# Distance to the site's neighbours, change in volume per atom and gap between filled and empty levels across a set of zirconium-doped crystals

Using the unnamed code with HSE06, the distance to the site's neighbours, change in volume per atom and gap between filled and empty levels were calculated for 9 zirconium-doped crystals, and the results are collected in the table below.

```
crystal	crystal structure	defect	mean distance to neighbours (Å)	change in volume (%)	gap between filled and empty levels (eV)
TaAs	I4_1md	Zr-doped, cell of 36 atoms	2.65	0.831	0.00
Cu2ZnSnS4	I-42m	Zr-doped, cell of 32 atoms	2.42	0.201	1.51
HfNb3O6	R-3	Zr-doped, cell of 40 atoms	2.10	0.109	2.01
Hf2CN4	P-3m1	Zr-doped, cell of 28 atoms	2.11	0.148	3.46
InAs	zinc blende	Zr-doped, cell of 54 atoms	2.63	0.735	0.00
In2Si2O7	C2/m	Zr-doped, cell of 44 atoms	2.11	1.232	0.00
Cu2ZnSnSe4	I-42m	Zr-doped, cell of 40 atoms	2.55	0.196	1.01
TiZnO3	R3c	Zr-doped, cell of 40 atoms	2.02	1.860	4.70
In5AgSe4S4	P-42m	Zr-doped, cell of 28 atoms	2.49	1.472	0.00
```

The distance to the site's neighbours and the gap between filled and empty levels tend to move in opposite directions, so a larger distance to the site's neighbours usually comes with a smaller gap between filled and empty levels. Zr-doped Cu2ZnSnSe4 and Zr-doped In2Si2O7 go against this tendency. Zr-doped Cu2ZnSnSe4 has the larger distance to the site's neighbours of the two (2.55 Å against 2.11 Å), but its gap between filled and empty levels (1.01 eV) is larger than that of Zr-doped In2Si2O7 (0.00 eV).

The gap between filled and empty levels of Zr-doped HfNb3O6 is 2.01 eV and that of Zr-doped In2Si2O7 is 0.00 eV, a clear difference, even though their distance to the site's neighbours is nearly the same (2.10 Å and 2.11 Å). A mean gap between filled and empty levels of 0.00 eV is found for the 3 crystals that contain indium, while the other crystals have a mean of 2.12 eV.